**Formation energy and mean nearest-neighbour distance of crystals of space group Fm-3m that contain chlorine, as calculated**

What you see in the table are the formation energy and mean nearest-neighbour distance of 14 crystals of space group Fm-3m that contain chlorine, calculated with MACE-MPA-0 using MACE 0.3.16. Keep in mind that the mean atomic mass comes from the formula, not from the calculations.

| crystal | formation energy (eV/atom) | mean atomic mass (u) | mean nearest-neighbour distance (Å) |
|---|---|---|---|
| Li6NiCl8 | −1.6710 | 25.6 | 2.51 |
| Li6CuCl8 | −1.6424 | 25.9 | 2.52 |
| Li6FeCl8 | −1.6875 | 25.4 | 2.54 |
| Li6MgCl8 | −1.9299 | 23.3 | 2.56 |
| Na6MnCl8 | −1.7872 | 31.8 | 2.72 |
| K2InCuCl6 | −1.4165 | 46.9 | 2.74 |
| Rb2InCuCl6 | −1.4415 | 56.2 | 2.77 |
| K3ScCl6 | −2.1289 | 37.5 | 2.81 |
| Cs2PbCl6 | −1.4841 | 76.2 | 2.86 |
| LiTlCl3 | −0.9751 | 63.5 | 2.90 |
| NaTlCl3 | −1.1307 | 66.7 | 2.91 |
| CsTlCl3 | −1.4493 | 88.7 | 2.95 |
| Cs3TlCl6 | −1.6027 | 81.6 | 2.99 |
| K3BiCl6 | −1.6573 | 53.9 | 3.00 |

The mean nearest-neighbour distance spans from 2.51 Å for Li6NiCl8 up to 3.00 Å for K3BiCl6. The mean atomic mass and the mean nearest-neighbour distance mostly go up together here. Where the mean atomic mass is higher, the mean nearest-neighbour distance is usually larger too. Not every pair fits. For Cs2PbCl6 the mean atomic mass is 76.2 u and for K3BiCl6 it is 53.9 u, so Cs2PbCl6 is ahead there. Its mean nearest-neighbour distance, however, is smaller: 2.86 Å for Cs2PbCl6, 3.00 Å for K3BiCl6.